### Calculated density of states near the Fermi level and Fermi velocity for crystals with the rock-salt structure

This log entry collects the density of states near the Fermi level and Fermi velocity of 11 crystals with the rock-salt structure, calculated at the PBE level in Elk 10.4.9. For the structures, a prior PBEsol relaxation was used. For reference, the mean atomic mass is read off the formula rather than calculated.

```json
[
  {"crystal": "InAs", "DOS within 0.2 eV of the Fermi level (states/eV per atom)": 0.560, "mean atomic mass (u)": 94.87, "mean Fermi velocity (×10⁵ m/s)": 8.264},
  {"crystal": "WC", "DOS within 0.2 eV of the Fermi level (states/eV per atom)": 0.537, "mean atomic mass (u)": 97.93, "mean Fermi velocity (×10⁵ m/s)": 7.393},
  {"crystal": "GaP", "DOS within 0.2 eV of the Fermi level (states/eV per atom)": 0.531, "mean atomic mass (u)": 50.35, "mean Fermi velocity (×10⁵ m/s)": 8.179},
  {"crystal": "ScS", "DOS within 0.2 eV of the Fermi level (states/eV per atom)": 0.509, "mean atomic mass (u)": 38.51, "mean Fermi velocity (×10⁵ m/s)": 7.492},
  {"crystal": "CuS", "DOS within 0.2 eV of the Fermi level (states/eV per atom)": 0.506, "mean atomic mass (u)": 47.80, "mean Fermi velocity (×10⁵ m/s)": 7.783},
  {"crystal": "AuS", "DOS within 0.2 eV of the Fermi level (states/eV per atom)": 0.444, "mean atomic mass (u)": 114.52, "mean Fermi velocity (×10⁵ m/s)": 10.247},
  {"crystal": "TiN", "DOS within 0.2 eV of the Fermi level (states/eV per atom)": 0.408, "mean atomic mass (u)": 30.94, "mean Fermi velocity (×10⁵ m/s)": 7.236},
  {"crystal": "AlAs", "DOS within 0.2 eV of the Fermi level (states/eV per atom)": 0.396, "mean atomic mass (u)": 50.95, "mean Fermi velocity (×10⁵ m/s)": 7.460},
  {"crystal": "AlP", "DOS within 0.2 eV of the Fermi level (states/eV per atom)": 0.326, "mean atomic mass (u)": 28.98, "mean Fermi velocity (×10⁵ m/s)": 6.542},
  {"crystal": "TiSi", "DOS within 0.2 eV of the Fermi level (states/eV per atom)": 0.295, "mean atomic mass (u)": 37.98, "mean Fermi velocity (×10⁵ m/s)": 3.489},
  {"crystal": "PtH", "DOS within 0.2 eV of the Fermi level (states/eV per atom)": 0.261, "mean atomic mass (u)": 98.04, "mean Fermi velocity (×10⁵ m/s)": 7.370}
]
```

InAs has the highest density of states near the Fermi level of the set, 0.560 states/eV per atom, while the lowest density of states near the Fermi level is that of PtH, 0.261 states/eV per atom. On the whole, Fermi velocity and density of states near the Fermi level rise together. Where the Fermi velocity is higher, the density of states near the Fermi level is mostly higher too.

Not every pair follows the tendency. The Fermi velocity of AuS is higher than that of WC (10.247 ×10⁵ m/s versus 7.393 ×10⁵ m/s), while its density of states near the Fermi level of 0.444 states/eV per atom is lower than the 0.537 states/eV per atom of WC. ScS and PtH have nearly the same Fermi velocity (7.492 ×10⁵ m/s and 7.370 ×10⁵ m/s), but their density of states near the Fermi level differs clearly: 0.509 states/eV per atom against 0.261 states/eV per atom.